Calculated density, minimum direct gap and mean nearest-neighbour distance for crystals that contain oxygen

For 10 crystals that contain oxygen, the density, minimum direct gap and mean nearest-neighbour distance were calculated with PBE+D3(BJ)-ATM, using the unnamed plane-wave code, and are listed in the table. The mean atomic mass in the table follows from the chemical formula alone.

| crystal | structure | density (g/cm³) | minimum direct gap (eV) | mean nearest-neighbour distance (Å) | mean atomic mass (u) |
|---|---|---|---|---|---|
| SiO2 | P3_121 | 2.6 | 6.10 | 1.6236 | 20.0 |
| YScSi2O7 | C2 | 3.7 | 4.96 | 1.7326 | 27.5 |
| Y2O3 | P-3m1 | 5.6 | 4.55 | 2.2691 | 45.2 |
| KSrCO3F | P-6m2 | 3.0 | 4.18 | 1.8355 | 29.4 |
| ZrSiO4 | P2_1/c | 5.0 | 2.77 | 1.8294 | 30.6 |
| Ba2HfTiO6 | Pmm2 | 7.1 | 2.74 | 2.1419 | 59.7 |
| SiGeO4 | P2_1/c | 5.6 | 2.07 | 1.8209 | 27.5 |
| As2O3 | P-3m1 | 5.6 | 1.69 | 2.1380 | 39.6 |
| LaBiS2O | P4/nmm | 6.3 | 0.90 | 2.5228 | 85.6 |
| Sb2O3 | P-3m1 | 6.8 | 0.79 | 2.2732 | 58.3 |

- As a rule, the mean atomic mass is higher where the mean nearest-neighbour distance is larger, though the trend is not strict.
- Compare Y2O3 with Ba2HfTiO6: the mean nearest-neighbour distance is 2.2691 Å for Y2O3 and 2.1419 Å for Ba2HfTiO6, so Y2O3 has the larger mean nearest-neighbour distance. Its mean atomic mass, however, is lower, 45.2 u against 59.7 u.
- The largest mean nearest-neighbour distance in the table belongs to LaBiS2O, at 2.5228 Å, and the smallest to SiO2, at 1.6236 Å.